# Crystals of the Cu3Au type compared by lattice parameter a and density

For 6 crystals of the Cu3Au type, the lattice parameter a and density were calculated with VASP 6.6.1 at the rVV10 level and are given in the table. The column of mean atomic mass is derived from the formula of each crystal rather than calculated.

```
crystal,a (Å),density (g/cm³),mean atomic mass (u)
La3In,5.114,6.6,132.89
InAg3,4.265,9.4,109.61
NbRu3,3.927,10.9,99.03
Cu3Pt,3.760,12.0,96.43
Fe3Pt,3.760,11.3,90.65
Mn3Pt,3.669,12.1,89.97
```

There is a tendency for the density to be lower in crystals whose lattice parameter a is larger. The mean lattice parameter a is 3.730 Å for the 3 crystals that contain platinum and 4.435 Å for all other crystals in the table. Of all crystals in the table, La3In has the largest lattice parameter a, at 5.114 Å. Mn3Pt has the smallest, at 3.669 Å.